The following table covers 8 films that contain oxygen and gives their ionisation energy and band gap as calculated with LDA in VASP. The crystal structures come from an earlier relaxation with PBEsol.

| crystal | crystal structure | film | ionisation energy (eV) | band gap (eV) |
|---|---|---|---|---|
| GeSnO4(010) | Cmmm | 13.1 Å | 7.76 | 0.95 |
| Al2O3(0001) | P3_121 | 11.0 Å | 7.32 | 3.45 |
| Ti3Zn2O8(0001) | R-3m | 9.4 Å | 7.12 | 2.40 |
| LiAlO2(001) | P4_12_12 | 4.7 Å | 6.41 | 3.49 |
| LiGaO2(001) | I4_1/amd | 6.4 Å | 5.95 | 1.24 |
| Lu2O3(10-11) | P-3m1 | 8.1 Å | 5.86 | 3.34 |
| HfO2(100) | P4_2/nmc | 8.9 Å | 5.42 | 3.20 |
| Cu2O(111) | Pn-3m | 9.7 Å | 5.20 | 0.57 |

The ionisation energy ranges from 5.20 eV for Cu2O(111) up to 7.76 eV for GeSnO4(010). The table shows no clear relation between the band gap and the ionisation energy.